The table lists the band gaps of 8 crystals that contain tin, calculated with HSE06@PBE in GPAW 26.7.0. The geometries come from an earlier relaxation with LDA. The column of mean atomic mass is taken from the formula alone.

| crystal | band gap (eV) | mean atomic mass (u) |
|---|---|---|
| HfGeSn2O8 (Cmm2) | 3.844 | 51 |
| Be2SiSnN4 (Ama2) | 3.742 | 28 |
| SnO2 (P6_222) | 3.831 | 50 |
| Ba2SnO4 (I4/mmm) | 4.753 | 65 |
| Hf2AgIrSn2 (R3m) | 1.035 | 149 |
| GeSnTe2 (Cm) | 0.456 | 112 |
| Zr2SnPbO6 (Pmm2) | 2.387 | 60 |
| Si5Sn (C2/m) | 0.654 | 43 |

The band gap ranges from 0.456 eV for GeSnTe2 to 4.753 eV for Ba2SnO4. These data show no clear trend of band gap with mean atomic mass.